Computed values of minimum direct gap and lattice parameter c: crystals of space group R3

This table contains calculated minimum direct gap and lattice parameter c for 7 crystals of space group R3. Method: LDA. Program: unnamed code.

```
crystal,minimum direct gap (eV),c (Å)
Si11Sn,0.783,19.165
ScAlGa2Se6,0.844,17.501
KLiTaNbO6,2.837,13.767
ScAlGa2O6,4.069,13.448
Ga2In2N3F3,0.768,15.207
YAl3O6,5.196,13.031
ScAlGa2S6,1.550,16.611
```

Where the lattice parameter c is larger, the minimum direct gap is mostly smaller. An exception is ScAlGa2Se6: its lattice parameter c is larger than that of Ga2In2N3F3 (17.501 Å against 15.207 Å), but its minimum direct gap is larger (0.844 eV against 0.768 eV). The 3 crystals that contain oxygen have a mean minimum direct gap of 4.034 eV, the remaining ones a mean of 0.986 eV. Across the table, the minimum direct gap ranges from 0.768 eV for Ga2In2N3F3 to 5.196 eV for YAl3O6.